## Mean nearest-neighbour distances in a set of crystals that contain germanium

The following table holds calculated values. It gives the mean nearest-neighbour distances for 13 crystals that contain germanium. The calculations used optB88-vdW in CP2K 2026.2. The mean atomic mass is fixed by the composition. It was not calculated.

```
crystal,mean atomic mass (u),mean nearest-neighbour distance (Å)
Ti3GeO8 (P3m1),29,1.79
SiGe7C8 (P3m1),40,1.91
TiGeO3 (P4mm),34,1.93
GeSn3O8 (P2/m),46,2.02
Hf6GeSnC6 (R3m),95,2.19
PdRuGe2 (Pmc2_1),88,2.51
TiTaSi2Ge2 (F222),72,2.61
Ta2W2Si5Ge3 (Pm),91,2.66
Ge2Sb2Se5 (Cm),87,2.68
Ta2Mo2Si5Ge3 (Amm2),76,2.68
GeSe (rock salt),76,2.86
Au2Ge2Te5 (P-3m1),131,2.95
Ge3I5Br (P3m1),104,3.03
```

Ge3I5Br has the largest mean nearest-neighbour distance in the table, at 3.03 Å. Ti3GeO8 has the smallest, at 1.79 Å. Where the mean atomic mass is higher, the mean nearest-neighbour distance is usually larger too. Hf6GeSnC6 and Ta2Mo2Si5Ge3 form an exception. Hf6GeSnC6 has the higher mean atomic mass of the two, with 95 u against 76 u. Its mean nearest-neighbour distance, however, is smaller, with 2.19 Å against 2.68 Å. The comparison of Ta2W2Si5Ge3 with GeSe also runs against the tendency. The mean atomic mass is 91 u for Ta2W2Si5Ge3 and 76 u for GeSe, so it is higher for Ta2W2Si5Ge3. The mean nearest-neighbour distance is 2.66 Å for Ta2W2Si5Ge3 and 2.86 Å for GeSe, so it is smaller for Ta2W2Si5Ge3.